## Table of Fermi velocity, density of states near the Fermi level and mean nearest-neighbour distance for crystals that contain silicon

This table covers 15 crystals that contain silicon. It gives their Fermi velocity, density of states near the Fermi level and mean nearest-neighbour distance, calculated with WC. The program was GPAW 26.7.0.

```
crystal	structure	mean Fermi velocity (×10⁵ m/s)	DOS within 0.2 eV of the Fermi level (states/eV per atom)	mean nearest-neighbour distance (Å)
VNiSi	half-Heusler	1.412	1.33	2.354
VFe2Si	Heusler	1.620	0.94	2.419
TiMoSi	half-Heusler	2.237	0.86	2.562
TaPtSi	half-Heusler	2.689	1.16	2.581
NbNiSi	half-Heusler	3.151	0.92	2.434
AlFe2Si	Heusler	3.209	0.78	2.414
HfWSi	P3m1	3.488	0.48	2.552
CrSi2	fluorite	3.869	0.89	2.429
WSiC2	P3m1	4.617	0.27	1.932
Si3C	P3m1	5.622	0.23	2.022
NiSi	Pmmn	5.793	0.28	2.333
HfSiN2	P4/mmm	7.453	0.40	2.216
CoSi2	fluorite	7.472	0.34	2.309
AuSi	NiAs type	8.631	0.39	2.630
Si3Sn	Fm-3m	12.741	0.54	2.846
```

The density of states near the Fermi level and the Fermi velocity tend to move in opposite directions. A higher density of states near the Fermi level usually comes with a lower Fermi velocity. Not every pair fits. For Si3Sn the density of states near the Fermi level is 0.54 states/eV per atom and the Fermi velocity is 12.741 ×10⁵ m/s. For WSiC2 they are 0.27 states/eV per atom and 4.617 ×10⁵ m/s. The Fermi velocity of Si3Sn is higher, although its density of states near the Fermi level is higher. VNiSi has the highest density of states near the Fermi level in the table, 1.33 states/eV per atom. Si3C has the lowest density of states near the Fermi level, 0.23 states/eV per atom.